Here we compare 7 films with (10-10) faces that contain rhenium by their work function, density of states near the Fermi level and surface energy. The values are not measured but calculated, with PBE in VASP.

```
crystal	crystal structure	film	work function (eV)	DOS within 0.2 eV of the Fermi level (states/eV per atom)	surface energy (J/m²)
YRe2(10-10)	P6_3/mmc	14.1 Å	3.17	0.757	2.003
ZrRe2(10-10)	P6_3/mmc	9.2 Å	3.84	1.011	2.711
ReMo(10-10)	R-3m	5.6 Å	4.39	1.288	2.851
NbReSi(10-10)	P-62m	17.9 Å	4.44	0.560	2.556
TiReSi(10-10)	P-62m	7.9 Å	4.52	0.804	2.693
Re(10-10)	P6_3/mmc	9.6 Å	4.85	0.906	2.886
Re2N(10-10)	P6_3/mmc	9.9 Å	5.24	0.548	2.669
```

There is a tendency for surface energy and density of states near the Fermi level to go together: a higher surface energy generally comes with a higher density of states near the Fermi level. The tendency has exceptions. One is Re2N(10-10), which has a higher surface energy than YRe2(10-10) (2.669 J/m² against 2.003 J/m²) but a density of states near the Fermi level of 0.548 states/eV per atom, lower than the 0.757 states/eV per atom of YRe2(10-10). The density of states near the Fermi level ranges from 0.548 states/eV per atom for Re2N(10-10) to 1.288 states/eV per atom for ReMo(10-10). Although ReMo(10-10) and Re(10-10) are almost alike in surface energy (2.851 J/m² against 2.886 J/m²), they are clearly apart in density of states near the Fermi level, with 1.288 states/eV per atom and 0.906 states/eV per atom.